For 10 crystals that contain titanium, formation energies were computed at the r2SCAN level using GPAW and are summarized in the table. The mean atomic masses listed are formula-based values, not calculation results.

```
crystal,structure,formation energy (eV/atom),mean atomic mass (u)
TiMoGe2,P-6m2,-0.23,72.3
Ti6InSn,Pm-3,-0.25,65.1
Hf4TiSi5,Immm,-0.57,90.2
ZrHfTiSe6,P3m1,-1.07,87.9
TiNb2N3,P-3m1,-1.39,45.9
TiN,WC type,-1.58,30.9
Ti8CN7,Cmmm,-1.82,30.8
ZrTi6N7,C2/m,-1.90,34.0
Hf3Ti3N4O6,Cm,-2.75,51.9
SrCaTi2O6,Imm2,-3.42,31.9
```

Crystals with a higher formation energy tend to have a higher mean atomic mass. Compared with Hf3Ti3N4O6, TiN has a higher formation energy (-1.58 eV/atom against -2.75 eV/atom), while its mean atomic mass is lower (30.9 u against 51.9 u). The tendency is also broken by TiMoGe2 relative to Hf4TiSi5: formation energy of -0.23 eV/atom against -0.57 eV/atom, but mean atomic mass of 72.3 u against 90.2 u, so the mean atomic mass of TiMoGe2 is lower despite its higher formation energy. The formation energy ranges from -3.42 eV/atom for SrCaTi2O6 to -0.23 eV/atom for TiMoGe2.